The band gap and volume per atom of 9 crystals of space group P2/m that contain sulfur were computed at the r2SCAN+D3(BJ) level with GPAW. The table below collects the results. The mean atomic mass was not a result of the calculations. It followed directly from the formula.

| crystal | band gap (eV) | volume per atom (Å³) | mean atomic mass (u) |
|---|---|---|---|
| HfSnTe2S2 | 0.00 | 27.909 | 103 |
| PtSnTe2S2 | 0.28 | 25.618 | 106 |
| Sn2Se3S | 1.06 | 25.357 | 84 |
| TiPtTe2S2 | 0.00 | 23.440 | 94 |
| HfSnS4 | 0.34 | 22.805 | 71 |
| ZrHfS4 | 1.21 | 22.464 | 66 |
| PtSnSe2S2 | 0.91 | 22.458 | 89 |
| AlCdS2Cl | 1.84 | 22.361 | 48 |
| Mo2Se3S | 0.88 | 19.766 | 77 |

- Crystals with a larger volume per atom mostly had a higher mean atomic mass as well.
- HfSnS4 and PtSnSe2S2 did not follow this tendency. HfSnS4 had the larger volume per atom of the two (22.805 Å³ against 22.458 Å³), but its mean atomic mass of 71 u was lower than the 89 u of PtSnSe2S2.
- At 27.909 Å³, HfSnTe2S2 showed the largest volume per atom of the table. Mo2Se3S showed the smallest volume per atom, at 19.766 Å³.